Density and band gap computed for crystals that contain oxygen

This table contains calculated values of density and band gap for 9 crystals that contain oxygen. The calculations used r2SCAN+D3(BJ) and were carried out in VASP.

| crystal | density (g/cm³) | band gap (eV) |
|---|---|---|
| MgAlInO4 (R3m) | 4.947 | 3.37 |
| Sn4SeSO6 (R3m) | 5.683 | 2.21 |
| Ge3SnO8 (Cmmm) | 6.436 | 2.01 |
| ZnSn5O6 (Pmm2) | 6.101 | 0.26 |
| ZnSnO2 (Pm) | 6.113 | 0.25 |
| GaAuO2 (P4/mmm) | 9.486 | 0.00 |
| Ag2O3 (Pn-3m) | 6.988 | 0.00 |
| HgO (rock salt) | 12.553 | 0.00 |
| ScAuO2 (P4/mmm) | 8.058 | 0.00 |

Crystals with a higher density mostly have a smaller band gap. The tendency does not hold for Ge3SnO8 compared with ZnSn5O6. Although the density of Ge3SnO8 is higher (6.436 g/cm³ against 6.101 g/cm³), its band gap, 2.01 eV, is larger than the 0.26 eV of ZnSn5O6.